**Bismuth-doped crystals, calculated distance to the site's neighbours, change in volume per atom and density of states near the Fermi level**

For 11 bismuth-doped crystals, the distance to the site's neighbours, change in volume per atom and density of states near the Fermi level were calculated with r2SCAN in the unnamed code. The values are given below.

| crystal | crystal structure | defect | mean distance to neighbours (Å) | change in volume (%) | DOS within 0.4 eV of the Fermi level (states/eV per atom) |
|---|---|---|---|---|---|
| Si3GeC2 | Cmc2_1 | Bi-doped, cell of 24 atoms | 2.67 | 1.3 | 0.12 |
| SiGeSn2 | P3m1 | Bi-doped, cell of 32 atoms | 2.77 | 1.2 | 0.17 |
| Ta3Nb5N8 | Pm | Bi-doped, cell of 32 atoms | 2.41 | 2.9 | 0.20 |
| ZrHf2CN2 | P3m1 | Bi-doped, cell of 24 atoms | 2.45 | 3.3 | 0.25 |
| Hf2CN | P-3m1 | Bi-doped, cell of 36 atoms | 2.48 | 2.2 | 0.28 |
| CuAuSn2 | P-6m2 | Bi-doped, cell of 32 atoms | 2.94 | 0.9 | 0.32 |
| PdTe | NiAs type | Bi-doped, cell of 32 atoms | 2.87 | 0.2 | 0.48 |
| TaW2C | R-3m | Bi-doped, cell of 28 atoms | 3.01 | 0.7 | 0.49 |
| MgCu3Se2S2 | P3m1 | Bi-doped, cell of 32 atoms | 2.64 | 2.2 | 0.58 |
| Ti | P6/mmm | Bi-doped, cell of 36 atoms | 2.94 | 1.5 | 1.07 |
| La2Sb | I4/mmm | Bi-doped, cell of 30 atoms | 3.44 | 0.4 | 1.10 |

- A tendency is seen for the distance to the site's neighbours to be smaller in crystals whose change in volume per atom is larger.
- Against the tendency, the distance to the site's neighbours of Bi-doped TaW2C is larger than that of Bi-doped PdTe (3.01 Å against 2.87 Å), although Bi-doped TaW2C has the larger change in volume per atom (0.7 % against 0.2 %).
- Split by whether they contain nitrogen, the crystals give mean distances to the site's neighbours of 2.45 Å (3 crystals) and 2.91 Å (the rest).